Calculated band gaps of crystals of space group P4/nmm that contain chlorine

For this exercise I calculated the band gaps of 10 crystals of space group P4/nmm that contain chlorine with r2SCAN, running VASP 6.6.1, and collected the results in the table below. All calculations start from structures relaxed with another method, PBEsol. The formula alone fixes the mean atomic mass, so this column does not depend on the calculations.

| crystal | mean atomic mass (u) | band gap (eV) |
|---|---|---|
| PbClF | 87 | 3.9 |
| BaMgBiCl | 102 | 0.0 |
| SrClF | 47 | 6.5 |
| LaClO | 63 | 4.5 |
| NdClO | 65 | 1.6 |
| BiClO | 87 | 3.0 |
| CaClF | 32 | 6.3 |
| SmClO | 67 | 0.2 |
| Sb2PClO | 65 | 0.0 |
| BaClF | 64 | 5.9 |

A larger band gap tends to come with a lower mean atomic mass here, although the pattern is not strict. Compare PbClF with Sb2PClO: with band gap values of 3.9 eV and 0.0 eV, the band gap of PbClF is larger. Its mean atomic mass, however, is higher, at 87 u against 65 u.